For 6 crystals of space group F-43m, the densities of states near the Fermi level given here were computed at the LDA level using GPAW 26.7.0. Before these calculations, all structures were relaxed with PBE. The mean atomic mass column follows from the formula of each crystal and is included for reference.

```
crystal      DOS within 0.2 eV of the Fermi level (states/eV per atom)  mean atomic mass (u)
SrTiSnPbSe6                                                      0.543                    94
NiCuPdSn                                                         0.498                    87
InNiCuPd                                                         0.538                    86
Ni2CuSn                                                          0.575                    75
GaNiCuPd                                                         0.544                    75
Nb2AlCo                                                          1.721                    68
```

In general, the mean atomic mass falls as the density of states near the Fermi level rises, though not in every case. One departure concerns SrTiSnPbSe6 and NiCuPdSn. The density of states near the Fermi level is 0.543 states/eV per atom for SrTiSnPbSe6 and 0.498 states/eV per atom for NiCuPdSn, while the mean atomic mass is 94 u and 87 u respectively, so the mean atomic mass of SrTiSnPbSe6 is higher despite the higher density of states near the Fermi level. The 3 crystals that contain palladium have a mean density of states near the Fermi level of 0.527 states/eV per atom, compared with 0.946 states/eV per atom for the others. Of all entries, Nb2AlCo shows the highest density of states near the Fermi level (1.721 states/eV per atom). At the other end stands NiCuPdSn, with 0.498 states/eV per atom. SrTiSnPbSe6 and GaNiCuPd have nearly the same density of states near the Fermi level (0.543 states/eV per atom and 0.544 states/eV per atom) but clearly different mean atomic masses (94 u and 75 u).